Computed minimum direct gaps of crystals that contain oxygen

For 12 crystals that contain oxygen I ran HSE06 calculations in the unnamed code. The table gives the resulting minimum direct gaps. The structures were relaxed beforehand with PBE. Unlike the other columns, the mean atomic mass needs no calculation. The formula gives it.

| crystal | mean atomic mass (u) | minimum direct gap (eV) |
|---|---|---|
| SrTi2PbO6 (I-42m) | 48.65 | 3.370 |
| SrSnO3 (Imma) | 50.87 | 3.145 |
| SrTi2PbO6 (P4/mmm) | 48.65 | 3.414 |
| Sr2ZrTiO6 (P4mm) | 41.03 | 3.896 |
| KCaCO3F (P-6m2) | 22.60 | 6.065 |
| LiAg3O2 (R-3m) | 60.42 | 1.891 |
| ZrTi3O8 (Cm) | 30.23 | 4.531 |
| TiO2 (P4_2/nmc) | 26.62 | 4.059 |
| SrCaSn2O6 (I-42m) | 46.11 | 3.319 |
| KCdCO3F (P-6m2) | 32.93 | 3.555 |
| SrZrO3 (Imma) | 45.37 | 5.254 |
| Zr2HfTiO8 (Pm) | 44.73 | 3.978 |

A higher mean atomic mass tends to go with a smaller minimum direct gap, though not in every case. SrZrO3 and KCdCO3F go against this. SrZrO3 has the higher mean atomic mass (45.37 u against 32.93 u), yet its minimum direct gap is larger: 5.254 eV against 3.555 eV. The mean atomic mass hardly differs between SrCaSn2O6 (46.11 u) and SrZrO3 (45.37 u). The minimum direct gap does: 3.319 eV against 5.254 eV. The minimum direct gap ranges from 1.891 eV for LiAg3O2 to 6.065 eV for KCaCO3F.